The mean nearest-neighbour distance and minimum optical phonon frequency of 11 crystals of space group R3m appear in the table that follows. They come from calculations with PET-OMAD-S, carried out in UPET 0.3.1. Unlike the other columns, the mean atomic mass needs no calculation beyond the formula itself.

| crystal | mean atomic mass (u) | mean nearest-neighbour distance (Å) | min. optical phonon at Γ (cm⁻¹) |
|---|---|---|---|
| MgZnTe2 | 86 | 2.671 | 38 |
| CaZnGaPt | 93 | 2.638 | 85 |
| Hf3Ge5Sn2 | 114 | 2.620 | -26 |
| Li4Ga2CdPd | 48 | 2.593 | 69 |
| Mg2Zn3Te3Se2 | 79 | 2.591 | 29 |
| Ga7Sb4As3 | 86 | 2.523 | 28 |
| Ga2SbAs | 84 | 2.504 | 51 |
| Al3In2As5 | 69 | 2.489 | 33 |
| NbSnC2 | 59 | 2.101 | 87 |
| In2B3N5 | 33 | 1.686 | 30 |
| Sc2B3N5 | 19 | 1.679 | -204 |

Setting the minimum optical phonon frequency against the mean nearest-neighbour distance, we find no consistent pattern in these crystals. Looking down the minimum optical phonon frequency column, the values run from -204 cm⁻¹ for Sc2B3N5 up to 87 cm⁻¹ for NbSnC2.

Before going further, check the phonon frequencies in the table for negative values. By convention these denote imaginary frequencies, which show that the structure is not stable as it stands. It should be borne in mind that such calculations cannot tell us whether every one of these crystals can be made. Some exist only on paper.